For 18 crystals that contain silicon, the Debye temperature and elastic constant C44 given in the table were obtained from PET-MAD-S 1.6 calculations performed with UPET 0.3.1.

\begin{tabular}{lrr}
\hline
crystal & elastic Debye temperature (K) & C44 (GPa) \\
\hline
W2MoSi3Ge3 (I4mm) & 538 & 162.2 \\
Si4GeC5 (P3m1) & 996 & 146.8 \\
V2SiS2N2 (P-6m2) & 804 & 137.5 \\
Si7SnC8 (P3m1) & 936 & 130.3 \\
Mo2SiC (R-3m) & 441 & 123.1 \\
Si5PbC6 (P3m1) & 758 & 110.1 \\
TaNb2Si3C6 (P3m1) & 632 & 88.0 \\
Ti5SiN8 (R-3m) & 752 & 81.8 \\
MgSiN2 (P3m1) & 840 & 73.4 \\
Ru4Si3Ge (R3) & 396 & 63.6 \\
ZrSiN2 (P4/mmm) & 633 & 61.7 \\
ZnCdSi2As4 (I-4) & 329 & 50.5 \\
Hf2TaSi3C6 (P3m1) & 488 & 49.3 \\
Si6GeSn (R3m) & 431 & 40.9 \\
SiGeSn2 (P-4m2) & 242 & 32.0 \\
Zn2Si (antifluorite) & 288 & 31.6 \\
Li2CdSiS4 (I-42m) & 322 & 24.3 \\
CdSiBi2 (P3m1) & 112 & 10.6 \\
\hline
\end{tabular}

In general, a higher Debye temperature goes along with a higher elastic constant C44 in this set. Not all pairs follow the trend. For MgSiN2, the Debye temperature is higher than for W2MoSi3Ge3 (840 K against 538 K), while the elastic constant C44 of MgSiN2 (73.4 GPa) is lower than that of W2MoSi3Ge3 (162.2 GPa).

An additional exception appears for ZrSiN2 and Mo2SiC, where the higher Debye temperature belongs to ZrSiN2 (633 K, as opposed to 441 K) even though the elastic constant C44 of ZrSiN2 is lower (61.7 GPa compared with 123.1 GPa). Of all entries, Si4GeC5 shows the highest Debye temperature, 996 K, and CdSiBi2 the lowest, 112 K.